# Crystals that contain cadmium, calculated maximum zone-centre phonon frequency without LO shift, mean nearest-neighbour distance and minimum optical phonon frequency

Listed: 14 crystals that contain cadmium, with their maximum zone-centre phonon frequency without LO shift, mean nearest-neighbour distance and minimum optical phonon frequency from SevenNet-0 calculations in SevenNet 0.13.0.

| crystal | structure | max. phonon at Γ, no LO shift (cm⁻¹) | mean nearest-neighbour distance (Å) | min. optical phonon at Γ (cm⁻¹) |
|---|---|---|---|---|
| Cd4Ag5 | I4/mmm | 121.57 | 2.9316 | 59.0 |
| Cd2AsBr | P3m1 | 197.44 | 2.6690 | 34.3 |
| Cd2AsCl | P3m1 | 201.02 | 2.6453 | 37.0 |
| AlCd3Ni3As | Pmm2 | 304.70 | 2.5856 | 38.9 |
| LaCdNiSi | Cmmm | 338.20 | 2.5774 | 62.2 |
| Cd5S4O | I-4m2 | 319.59 | 2.4814 | 37.0 |
| ZnCd4O5 | R-3m | 425.68 | 2.3303 | 51.5 |
| Mg3CdO4 | P2/m | 579.81 | 2.1669 | 104.2 |
| Mg5Cd2O7 | C2/m | 547.95 | 2.1083 | 108.7 |
| HfCdO3 | R-3 | 623.89 | 2.0972 | 93.2 |
| In2Cd3GeO8 | Cm | 685.22 | 2.0661 | 46.9 |
| ZnCdSnO4 | Pmma | 631.71 | 2.0610 | 43.8 |
| Mg3Zn2CdO6 | Cm | 557.89 | 2.0117 | 72.3 |
| CdSi2SnO7 | C2 | 1028.19 | 1.7320 | 42.3 |

Of all entries, Cd4Ag5 has the largest mean nearest-neighbour distance and CdSi2SnO7 the smallest: 2.9316 Å and 1.7320 Å. The maximum zone-centre phonon frequency without LO shift tends to be lower where the mean nearest-neighbour distance is larger. This does not hold for HfCdO3 and Mg3Zn2CdO6. The mean nearest-neighbour distance of HfCdO3, 2.0972 Å, exceeds the 2.0117 Å of Mg3Zn2CdO6, but the maximum zone-centre phonon frequency without LO shift of HfCdO3 is higher: 623.89 cm⁻¹ against 557.89 cm⁻¹.